**Table of minimum direct gaps for crystals of three elements**

The table below gives the minimum direct gaps of 8 crystals of three elements, which I calculated with RPBE in SIESTA 5.4.2. The crystal structures were relaxed beforehand with r2SCAN. I did not calculate the mean atomic mass. It follows from the chemical formula.

| crystal | mean atomic mass (u) | minimum direct gap (eV) |
|---|---|---|
| RbAu3S2 (C2/m) | 123.42 | 1.637 |
| Cs3LuBr6 (Fm-3m) | 105.31 | 4.466 |
| CsSnP (P4/nmm) | 94.20 | 1.164 |
| ZrHf2O6 (P-3m1) | 60.47 | 3.757 |
| ScTaO4 (P-4m2) | 48.32 | 2.930 |
| Sc2InN3 (P-3m1) | 41.13 | 2.162 |
| NaNbO3 (R3m) | 32.78 | 3.391 |
| Sc4AlN5 (Immm) | 27.68 | 0.834 |

The minimum direct gap is largest for Cs3LuBr6 and smallest for Sc4AlN5. I see no clear relation between minimum direct gap and mean atomic mass in this table. Among the 3 entries that contain oxygen, the minimum direct gap averages 3.359 eV. The remaining crystals average 2.053 eV.